## Work function and density of states near the Fermi level computed for films that contain zirconium

What follows are calculated work function and density of states near the Fermi level for 11 films that contain zirconium. I did the calculations in CP2K at the LDA level. The crystal structures I started from were relaxed with PBEsol.

```json
[
  {"crystal": "ZrN(001)", "crystal structure": "rock salt", "film": "6.8 Å", "work function (eV)": 2.65, "DOS within 0.2 eV of the Fermi level (states/eV per atom)": 0.317},
  {"crystal": "ZrTiN2(010)", "crystal structure": "C2/m", "film": "14.0 Å", "work function (eV)": 3.19, "DOS within 0.2 eV of the Fermi level (states/eV per atom)": 0.393},
  {"crystal": "Zr2CN(110)", "crystal structure": "P4/mmm", "film": "6.9 Å", "work function (eV)": 3.38, "DOS within 0.2 eV of the Fermi level (states/eV per atom)": 0.268},
  {"crystal": "Zr2CS(11-20)", "crystal structure": "P6_3/mmc", "film": "5.1 Å", "work function (eV)": 3.79, "DOS within 0.2 eV of the Fermi level (states/eV per atom)": 0.477},
  {"crystal": "ZrAg(100)", "crystal structure": "P4/nmm", "film": "5.2 Å", "work function (eV)": 3.86, "DOS within 0.2 eV of the Fermi level (states/eV per atom)": 0.929},
  {"crystal": "Zr3CN2(10-10)", "crystal structure": "P-3m1", "film": "8.5 Å", "work function (eV)": 3.91, "DOS within 0.2 eV of the Fermi level (states/eV per atom)": 0.336},
  {"crystal": "ZrTiSi2(010)", "crystal structure": "Pmc2_1", "film": "10.3 Å", "work function (eV)": 4.00, "DOS within 0.2 eV of the Fermi level (states/eV per atom)": 0.712},
  {"crystal": "Zr2Fe(101)", "crystal structure": "I4/mcm", "film": "10.4 Å", "work function (eV)": 4.03, "DOS within 0.2 eV of the Fermi level (states/eV per atom)": 1.224},
  {"crystal": "Zr4CuAg(100)", "crystal structure": "C2/m", "film": "5.7 Å", "work function (eV)": 4.14, "DOS within 0.2 eV of the Fermi level (states/eV per atom)": 1.945},
  {"crystal": "ZrTiSi4(010)", "crystal structure": "Amm2", "film": "5.4 Å", "work function (eV)": 4.65, "DOS within 0.2 eV of the Fermi level (states/eV per atom)": 0.806},
  {"crystal": "ZrCo2Si2(100)", "crystal structure": "I4/mmm", "film": "3.7 Å", "work function (eV)": 4.88, "DOS within 0.2 eV of the Fermi level (states/eV per atom)": 0.929}
]
```

The work function ranges from 2.65 eV for ZrN(001) up to 4.88 eV for ZrCo2Si2(100). There is a loose tendency for crystals with a larger work function to have a higher density of states near the Fermi level too. Compare Zr3CN2(10-10) with Zr2CS(11-20). The work function of Zr3CN2(10-10) is 3.91 eV, that of Zr2CS(11-20) 3.79 eV, but the density of states near the Fermi level of Zr3CN2(10-10), 0.336 states/eV per atom, is lower than that of Zr2CS(11-20), 0.477 states/eV per atom. Split by whether they contain nitrogen, the crystals give mean work functions of 3.28 eV (those 4) and 4.19 eV (the rest).